### Ionisation energy, band gap and electron affinity for a set of films with (100) faces

The following table gathers 12 films with (100) faces, together with their ionisation energy, band gap and electron affinity as calculated at the PBE0@PBE level in GPAW 26.7.0. The structures entering these calculations come from an earlier relaxation with r2SCAN.

| crystal | crystal structure | film | ionisation energy (eV) | band gap (eV) | electron affinity (eV) |
|---|---|---|---|---|---|
| KHF2(100) | I4/mcm | 11.2 Å | 10.46 | 9.8 | 0.7 |
| SnSiO4(100) | P-42_1m | 6.8 Å | 9.40 | 4.7 | 4.7 |
| BaClF(100) | P4/nmm | 10.9 Å | 7.43 | 6.8 | 0.6 |
| Ag3PS4(100) | Pmn2_1 | 7.5 Å | 6.88 | 3.9 | 3.0 |
| K2HBrO(100) | P2_1/m | 12.6 Å | 6.23 | 5.7 | 0.6 |
| Al2BAsP2(100) | Imm2 | 5.5 Å | 6.16 | 1.6 | 4.6 |
| Li2CN2(100) | I4/mmm | 3.7 Å | 6.08 | 5.2 | 0.9 |
| Ga3As2P(100) | I-4m2 | 4.0 Å | 6.05 | 3.1 | 3.0 |
| GaB2As3(100) | Imm2 | 5.4 Å | 6.02 | 1.2 | 4.8 |
| Mg5Te3Se2(100) | C2/m | 18.3 Å | 5.99 | 2.5 | 3.4 |
| Al2GaInN4(100) | I-4 | 9.0 Å | 5.95 | 2.2 | 3.8 |
| SiGe(100) | Ama2 | 5.9 Å, H-capped | 5.40 | 2.8 | 2.6 |

As a rule, though not without exceptions, the crystals whose band gap is larger are those whose electron affinity is smaller. Not every pair follows the trend. Compare SnSiO4(100) and Mg5Te3Se2(100): the band gap is 4.7 eV for SnSiO4(100) and 2.5 eV for Mg5Te3Se2(100), while the electron affinity is 4.7 eV and 3.4 eV, so here the electron affinity is larger for the crystal whose band gap is larger. The 3 crystals that contain arsenic have a mean electron affinity of 4.1 eV, while the others average 2.3 eV.